### Calculated shear modulus, bulk modulus and mean nearest-neighbour distance of crystals of space group P4/mmm

UPET 0.3.1 calculations at the PET-OMat-S level gave the shear modulus, bulk modulus and mean nearest-neighbour distance of 14 crystals of space group P4/mmm shown in the table.

```
crystal    shear modulus (GPa)  bulk modulus (GPa)  mean nearest-neighbour distance (Å)
AgPd2Sn                   32.3              121.81                                2.856
BaGa4Ag3                  14.4               50.00                                2.820
NiHg2                     29.6               71.45                                2.714
ZnRu2Sn                   74.0              173.13                                2.694
Ti2CuPt                   31.8              153.01                                2.692
Mn3Zn2Tl                  27.0               63.13                                2.689
Fe5Pd3Rh2                 67.5              142.83                                2.648
Al4PdIr                   56.4              119.60                                2.565
TaAl3Ni2                  75.2              158.78                                2.554
MnCrCoRh                  80.3              197.47                                2.543
TaCo6Mo                  120.3              221.56                                2.522
ZnAl3Ni4                  58.6              154.77                                2.486
CrMoC2                   127.5              246.53                                2.117
LaAl2BiO6                121.1              190.40                                2.054
```

Crystals with a larger mean nearest-neighbour distance mostly have a lower shear modulus. This does not hold for AgPd2Sn and Mn3Zn2Tl: AgPd2Sn has the larger mean nearest-neighbour distance of the two, 2.856 Å compared with 2.689 Å, while its shear modulus of 32.3 GPa is higher than the 27.0 GPa of Mn3Zn2Tl.

The mean nearest-neighbour distance is largest for AgPd2Sn (2.856 Å) and smallest for LaAl2BiO6 (2.054 Å). Although ZnRu2Sn and Mn3Zn2Tl are close in mean nearest-neighbour distance, at 2.694 Å and 2.689 Å, their shear modulus values of 74.0 GPa and 27.0 GPa are clearly different.